Bulk modulus, Poisson's ratio, elastic constant C33 and lattice parameter a for crystals of space group P-3m1

Each row holds one of 9 crystals of space group P-3m1. The columns give the bulk modulus, Poisson's ratio, elastic constant C33 and lattice parameter a, calculated with r2SCAN+D3(BJ) in the unnamed plane-wave code.

```
crystal     bulk modulus (GPa)  Poisson's ratio  C33 (GPa)  a (Å)
AlInCu2O4                161.2           0.3532      479.3  3.051
ScGaAu2O4                165.3           0.3625      439.8  3.100
ScInCu2O4                148.5           0.3658      383.3  3.245
LuInCu2O4                140.5           0.3751      342.9  3.355
ScGaAu2S4                 78.4           0.3710      309.5  3.656
ScGaAu2Se4                63.2           0.3892      256.7  3.840
NbTeSe                    38.6           0.2323       41.4  3.579
YI                        24.4           0.3576       37.7  3.932
ZrTeSe                    30.0           0.2181       37.0  3.881
```

In most cases, the crystal with the higher bulk modulus also has the higher elastic constant C33. Some pairs break this pattern. ScGaAu2O4 and AlInCu2O4 form an exception. The bulk modulus of ScGaAu2O4 is 165.3 GPa, against 161.2 GPa for AlInCu2O4. The elastic constant C33 of ScGaAu2O4 is 439.8 GPa, which is lower than the 479.3 GPa of AlInCu2O4. Consider the series ScGaAu2O4 439.8 GPa, ScGaAu2S4 309.5 GPa, ScGaAu2Se4 256.7 GPa. One element moves down its group, and the elastic constant C33 falls at every step.